# Crystals of two elements and their calculated formation energy, volume per atom and density

Calculated values of the formation energy, volume per atom and density for 11 crystals of two elements are summarized below. The calculations used PET-OMat-S as implemented in UPET. Only the mean atomic mass is not a computed quantity here, as it is determined by the formula.

| crystal | structure | formation energy (eV/atom) | mean atomic mass (u) | volume per atom (Å³) | density (g/cm³) |
|---|---|---|---|---|---|
| Mg3S2 | R32 | -0.66 | 27.41 | 21.166 | 2.150 |
| Na9Ga4 | Cmcm | -0.01 | 37.37 | 26.851 | 2.311 |
| CaSi2 | P4_132 | -0.31 | 32.08 | 21.640 | 2.462 |
| CsH | CsCl type | -0.13 | 66.96 | 28.673 | 3.878 |
| PdGe | P6_3/mmc | -0.14 | 89.53 | 20.646 | 7.200 |
| YHg | rock salt | -0.27 | 144.75 | 29.322 | 8.197 |
| Cu7Rh | P-6m2 | 0.23 | 68.47 | 13.401 | 8.483 |
| NbNi3 | Pmmn | -0.29 | 67.25 | 12.360 | 9.034 |
| ZnAu | CsCl type | -0.22 | 131.18 | 16.165 | 13.475 |
| AgAu2 | Immm | -0.06 | 167.27 | 17.880 | 15.534 |
| RhIr | Pmmm | -0.01 | 147.56 | 14.266 | 17.176 |

Among these crystals, RhIr has the highest density, 17.176 g/cm³, and Mg3S2 the lowest, 2.150 g/cm³. Crystals with a higher density tend to have a higher mean atomic mass as well, although the trend is not strict. NbNi3 runs against this trend. Its density is higher than that of PdGe (9.034 g/cm³ against 7.200 g/cm³), yet its mean atomic mass is lower (67.25 u against 89.53 u). The lower density of PdGe compared with NbNi3, despite its heavier atoms, follows from the volume per atom. Each atom in PdGe occupies 20.646 Å³, while in NbNi3 it occupies only 12.360 Å³, and since density is mean atomic mass over volume per atom, this outweighs the difference in mass.